Crystals that contain sulfur: band gap, bulk modulus and Poisson's ratio

The table below gives the calculated band gap, bulk modulus and Poisson's ratio of 12 crystals that contain sulfur, obtained with r2SCAN+D3(BJ)-ATM in the unnamed plane-wave code. Note on the columns: the mean atomic mass is taken from the formula, not calculated.

| crystal | structure | band gap (eV) | bulk modulus (GPa) | mean atomic mass (u) | Poisson's ratio |
|---|---|---|---|---|---|
| Mg3ZnCd2Se3S3 | P31m | 2.2 | 59 | 58.02 | 0.353 |
| Mg2SeS | P-4m2 | 3.5 | 56 | 39.91 | 0.347 |
| Mg3Zn2CdSe3S3 | P31m | 2.4 | 61 | 54.10 | 0.345 |
| MgZnSeS | P3m1 | 2.6 | 64 | 50.18 | 0.338 |
| SnSeS | P3m1 | 1.3 | 32 | 76.58 | 0.240 |
| In2SeS | Pmn2_1 | 1.4 | 30 | 85.17 | 0.228 |
| NbReMoS6 | Cm | 0.6 | 54 | 63.05 | 0.227 |
| WMo3S8 | Cm | 1.0 | 55 | 60.68 | 0.221 |
| MoSeS | P-6m2 | 0.7 | 51 | 68.99 | 0.218 |
| ZrTiS4 | P-3m1 | 0.6 | 38 | 44.56 | 0.215 |
| WMoSe2S2 | P-6m2 | 0.9 | 52 | 83.64 | 0.214 |
| WSeS | P-6m2 | 0.8 | 54 | 98.29 | 0.208 |

The Poisson's ratio generally follows the band gap: where one is larger, the other is usually higher. Not every pair fits. WMoSe2S2 has a band gap of 0.9 eV and NbReMoS6 one of 0.6 eV, yet the Poisson's ratio of WMoSe2S2 (0.214) is lower than that of NbReMoS6 (0.227).